Elastic constant C11, shear modulus and lattice parameter a of crystals with the Heusler structure

Each of the 18 crystals with the Heusler structure in the table was calculated with PET-OMat-S in UPET 0.3.1, and the columns give the elastic constant C11, shear modulus and lattice parameter a that came out.

```
crystal  C11 (GPa)  shear modulus (GPa)   a (Å)
Li2NdSm         29                    9  7.6108
Li2InPb         39                   15  6.9530
Li2AgAu         50                   11  6.2933
Ac2ZnGe         68                   21  7.7898
LiAlAg2         94                   34  6.3376
Cu2AgSn        101                   17  6.3654
Ni2AgSn        139                   27  6.1737
MnRh2Sn        172                   34  6.2923
ZnNi2Cu        175                   49  5.7027
TiAl2Pt        177                   41  6.2409
ZnNi2Si        194                   42  5.6876
FeCo2Ge        209                   63  5.7357
TiCo2Sn        260                   90  6.0845
Cr2CoRh        296                   87  5.8905
FeOs2Sn        302                   77  6.2580
Ta2CoMo        312                   84  6.3064
MnFe2Si        384                  127  5.5793
Ta2OsMo        467                  124  6.4086
```

The highest shear modulus belongs to MnFe2Si (127 GPa), the lowest shear modulus to Li2NdSm (9 GPa). Most crystals with a higher elastic constant C11 also show a higher shear modulus, but this holds as a tendency rather than a rule. Compare FeOs2Sn with TiCo2Sn. Although FeOs2Sn has a higher elastic constant C11 (302 GPa versus 260 GPa), its shear modulus is lower (77 GPa versus 90 GPa). The 4 crystals that contain lithium have a mean shear modulus of 17 GPa, the others one of 63 GPa.